# Computed volume per atom, density of states near the Fermi level and minimum optical phonon frequency for crystals that contain indium

The volume per atom, density of states near the Fermi level and minimum optical phonon frequency of 16 crystals that contain indium were calculated with PBEsol in the unnamed plane-wave code, and the results are collected in the following table.

```
crystal	structure	volume per atom (Å³)	DOS within 0.2 eV of the Fermi level (states/eV per atom)	min. optical phonon at Γ (cm⁻¹)
InPd6Sn	Fm-3m	15.658	0.6	50
InNi4Sn2Sb	I4/mmm	17.349	0.6	-127
InNi	P6/mmm	16.771	0.5	73
In3Cu2	C2/m	18.942	0.4	36
AlIn3Sb3N	P3m1	28.032	0.2	23
In2O	Pn-3m	21.141	0.5	-92
InCu3	Cu3Au type	13.612	0.3	113
V2Zn5In	C222	15.145	0.6	64
InNi2Bi	P4mm	17.322	0.4	58
In4NiPd	P4/mmm	20.310	0.4	82
InAg6Sn	P4/mmm	17.973	0.3	59
GaInSbN	R3m	21.393	0.2	57
Sc6In2O	Fm-3m	19.444	1.0	105
La2GaIn	P4/mmm	27.527	0.6	76
InHg	R-3m	24.506	0.4	64
InNiAu2	P4/mmm	16.090	0.6	60
```

Among these crystals, InCu3 has the highest minimum optical phonon frequency (113 cm⁻¹) and InNi4Sn2Sb the lowest minimum optical phonon frequency (−127 cm⁻¹). No clear relation between minimum optical phonon frequency and volume per atom is apparent in this table. Where the table gives a negative phonon frequency, the frequency is imaginary. The corresponding structure is therefore not stable in this form. These calculations say nothing about whether all of the crystals can be made, and some exist only on paper.